Using CP2K with PBE+D3, we calculated the effective electron mass and band gap of 6 crystals of space group C2/m that contain oxygen. The table summarises these values. We take the crystal structures as relaxed earlier with PBEsol.

```json
[
  {"crystal": "Mg5Zn2O7", "electron mass (mₑ)": 0.31, "band gap (eV)": 2.663},
  {"crystal": "MgZnO2", "electron mass (mₑ)": 0.27, "band gap (eV)": 2.131},
  {"crystal": "In2Ge2O7", "electron mass (mₑ)": 0.24, "band gap (eV)": 1.987},
  {"crystal": "Sr2ZnTeO6", "electron mass (mₑ)": 0.38, "band gap (eV)": 1.528},
  {"crystal": "Al2InCu3O6", "electron mass (mₑ)": 0.60, "band gap (eV)": 1.227},
  {"crystal": "AlIn2Cu3O6", "electron mass (mₑ)": 0.54, "band gap (eV)": 0.661}
]
```

Among these crystals, Mg5Zn2O7 has the largest band gap, at 2.663 eV, and AlIn2Cu3O6 the smallest band gap, at 0.661 eV. Crystals with a larger band gap mostly have a smaller effective electron mass, although this is a tendency rather than a strict rule. An exception appears with Mg5Zn2O7 and In2Ge2O7. The effective electron mass of Mg5Zn2O7 is larger (0.31 mₑ, against 0.24 mₑ for In2Ge2O7), even though Mg5Zn2O7 has the larger band gap (2.663 eV, against 1.987 eV). The 3 crystals that contain indium have a mean band gap of 1.292 eV, while the others have a mean of 2.107 eV.